**Table of volume per atom and formation energy for crystals that contain zirconium**

Listed here are the volume per atom and formation energy of 16 crystals that contain zirconium. Each value was computed with PBEsol in the unnamed code.

\begin{tabular}{lrrr}
\hline
crystal & structure & volume per atom (Å³) & formation energy (eV/atom) \\
\hline
Zr2AlN & P6\_3/mmc & 16.1 & -1.21 \\
Zr3HfSi8 & P-1 & 16.2 & -0.74 \\
ZrHf2VSi4 & Pmm2 & 16.3 & -0.49 \\
ZrH2 & I4/mmm & 8.9 & -0.67 \\
ZrTiSi & Cmcm & 17.3 & -0.72 \\
Zr2NbCN2 & Cm & 12.5 & -1.04 \\
Zr3HfC4 & P4/mmm & 12.6 & -0.95 \\
Zr3CoNi4Si4 & Pm & 13.7 & -0.81 \\
Zr8Mo4CN3 & P-3m1 & 15.6 & -0.60 \\
ZrC & rock salt & 12.7 & -0.94 \\
ZrHfCd2O6 & Fm-3m & 13.6 & -2.18 \\
ZrS2 & fluorite & 19.7 & -1.36 \\
ZrSi4GeO12 & C222 & 15.8 & -2.68 \\
Zr2Pb3S7 & I4/mmm & 24.5 & -0.88 \\
ZrHfTiN3 & C2/c & 10.9 & -1.88 \\
Zr3Al3C5 & P6\_3/mmc & 12.0 & -0.61 \\
\hline
\end{tabular}

The volume per atom and the formation energy show no clear relation here.